## Comparison of transverse speed of sound, minimum optical phonon frequency and maximum zone-centre phonon frequency without LO shift across crystals that contain lead

Listed below are 16 crystals that contain lead with their transverse speed of sound, minimum optical phonon frequency and maximum zone-centre phonon frequency without LO shift. All values were computed with SevenNet-l3i5 using SevenNet.

| crystal | transverse speed of sound (km/s) | min. optical phonon at Γ (cm⁻¹) | max. phonon at Γ, no LO shift (cm⁻¹) |
|---|---|---|---|
| Si7PbC8 (P3m1) | 4.83 | 57.19 | 893.60 |
| SrTi2PbO6 (Fm-3m) | 3.78 | -158.37 | 789.99 |
| BaSn2PbO6 (P4/mmm) | 3.27 | -81.17 | 667.36 |
| Sr2HfPbO6 (P4/mmm) | 3.16 | -77.23 | 716.56 |
| SiGe2PbO8 (P2) | 3.08 | 116.80 | 776.47 |
| BaZr2PbO6 (Pmm2) | 3.04 | 47.85 | 670.73 |
| Sr2SnPbO6 (P4/mmm) | 2.81 | -99.10 | 662.57 |
| Zr2HfPb3O9 (P3m1) | 2.45 | 30.07 | 750.84 |
| MgCdPb2N4 (I-4) | 2.08 | 83.44 | 490.69 |
| Si7Ge3Pb2 (Cm) | 2.03 | 35.17 | 460.60 |
| Ge7Pb (Pmm2) | 1.86 | 40.22 | 226.05 |
| TaReSi2Pb2 (C2/m) | 1.79 | -93.61 | 310.89 |
| FeRu2Pb (Heusler) | 1.72 | 96.28 | 170.40 |
| Cr2CoPb (Heusler) | 1.72 | 34.05 | 214.24 |
| Pb5Se4S (Immm) | 1.67 | -38.75 | 174.49 |
| MgCdPb2As4 (I-4) | 1.48 | 43.92 | 232.64 |

The highest transverse speed of sound in the table belongs to Si7PbC8 (4.83 km/s), the lowest to MgCdPb2As4 (1.48 km/s). A higher maximum zone-centre phonon frequency without LO shift generally goes with a higher transverse speed of sound. Zr2HfPb3O9 and BaSn2PbO6 depart from this. Zr2HfPb3O9 has the higher maximum zone-centre phonon frequency without LO shift (750.84 cm⁻¹ against 667.36 cm⁻¹), yet its transverse speed of sound is lower (2.45 km/s against 3.27 km/s). In the table below, a negative frequency stands for an imaginary one. Any such mode shows that the structure, as given, is not stable.